Calculated electron affinity and band gap of films with (111) faces

This section reports calculated electron affinity and band gap for 11 films with (111) faces. All values were obtained with PBE0@PBE as implemented in GPAW. The crystal structures used in these calculations had previously been relaxed with PBEsol.

| crystal | crystal structure | film | electron affinity (eV) | band gap (eV) |
|---|---|---|---|---|
| Si3F(111) | – | 9 Å, H-capped, F at the surface | 5.1 | 2.145 |
| Si3Cl(111) | – | 9 Å, H-capped, Cl at the surface | 4.2 | 2.186 |
| Mg4Be2Ge3(111) | – | 11 Å, Be at the surface | 4.0 | 1.399 |
| Li2Se(111) | antifluorite | 3.4 Å | 1.1 | 4.615 |
| SrF2(111) | fluorite | 10.0 Å | 0.7 | 9.195 |
| Si(111) | diamond | 15.7 Å, H-capped | 3.3 | 2.146 |
| Si3H(111) | – | 9 Å, H-capped, H at the surface | 3.2 | 2.348 |
| Mg2Ge(111) | – | 11 Å, Mg at the surface | 2.3 | 1.531 |
| Ca2OsH6(111) | Fm-3m | 12.4 Å | 0.6 | 4.521 |
| Si3Br(111) | – | 9 Å, H-capped, Br at the surface | 3.9 | 2.156 |
| C(111) | diamond | 6.2 Å, H-capped | 0.5 | 4.324 |

There is a general tendency for the band gap to be smaller in crystals with a larger electron affinity. One departure from the trend concerns Si3Cl(111) and Mg2Ge(111). With an electron affinity of 4.2 eV, Si3Cl(111) lies above Mg2Ge(111) at 2.3 eV, but its band gap, 2.186 eV, is larger than that of Mg2Ge(111), 1.531 eV.